**The formation energy, band gap, volume per atom and density of crystals that contain indium**

We report the calculated formation energy, band gap, volume per atom and density of 7 crystals that contain indium. All values come from LDA runs in CP2K.

| crystal | structure | formation energy (eV/atom) | band gap (eV) | volume per atom (Å³) | density (g/cm³) |
|---|---|---|---|---|---|
| AlIn4Sb4As | R-3m | −0.0216 | 0.00 | 25.1 | 6.92 |
| In3Sb2As | Imm2 | −0.1341 | 0.00 | 31.6 | 5.80 |
| GaIn2P3 | I-4m2 | −0.2671 | 0.71 | 23.1 | 4.70 |
| InBN2 | P-4m2 | −0.3168 | 0.93 | 9.8 | 6.53 |
| InS | P6_3/mmc | −0.6342 | 0.68 | 25.2 | 4.84 |
| Sc3In2N5 | C2/m | −1.4135 | 1.32 | 11.5 | 6.28 |
| Y2Sc2InN5 | C2/m | −1.7896 | 0.59 | 12.4 | 6.05 |

The volume per atom of AlIn4Sb4As, 25.1 Å³, is close to that of InS, 25.2 Å³. Their band gaps, 0.00 eV and 0.68 eV, are not. In most cases, the band gap is smaller where the volume per atom is larger. Compared with Y2Sc2InN5, GaIn2P3 has a larger volume per atom, 23.1 Å³ against 12.4 Å³, and nevertheless a larger band gap, 0.71 eV against 0.59 eV. Crystals that contain nitrogen, 3 in number, average 0.95 eV in band gap, while the rest average 0.35 eV. A slight underestimate of volume is common with LDA. The resulting densities therefore lie a little above experiment.